### Calculated maximum atomic spin moments for crystals that contain antimony

Here you find calculated maximum atomic spin moments for 10 crystals that contain antimony. The method is WC, and the program is FLEUR. Before these calculations, the structures were relaxed with a different method, PBEsol. Note the difference: the mean atomic mass is not computed. It is fixed by the formula.

```json
[
  {"crystal": "CoSb (P6/mmm)", "max. spin moment of an atom (μB)": 0.4, "mean atomic mass (u)": 90.3},
  {"crystal": "ErSb (rock salt)", "max. spin moment of an atom (μB)": 2.6, "mean atomic mass (u)": 144.5},
  {"crystal": "MnSb (NiAs type)", "max. spin moment of an atom (μB)": 2.9, "mean atomic mass (u)": 88.3},
  {"crystal": "MnCo2Sb (Heusler)", "max. spin moment of an atom (μB)": 3.3, "mean atomic mass (u)": 73.6},
  {"crystal": "MnNi2Sb (Heusler)", "max. spin moment of an atom (μB)": 3.4, "mean atomic mass (u)": 73.5},
  {"crystal": "YbMn2Sb2 (P-3m1)", "max. spin moment of an atom (μB)": 3.6, "mean atomic mass (u)": 105.3},
  {"crystal": "MnPtSb (P-43m)", "max. spin moment of an atom (μB)": 3.8, "mean atomic mass (u)": 123.9},
  {"crystal": "Mn2NiCuSb2 (R3m)", "max. spin moment of an atom (μB)": 3.8, "mean atomic mass (u)": 79.3},
  {"crystal": "MnPtSb (half-Heusler)", "max. spin moment of an atom (μB)": 3.8, "mean atomic mass (u)": 123.9},
  {"crystal": "SmSbTe (P4/nmm)", "max. spin moment of an atom (μB)": 5.5, "mean atomic mass (u)": 133.2}
]
```

Plot maximum atomic spin moment against mean atomic mass for these crystals. The points show no clear pattern. The maximum atomic spin moment is largest for SmSbTe (5.5 μB) and smallest for CoSb (0.4 μB).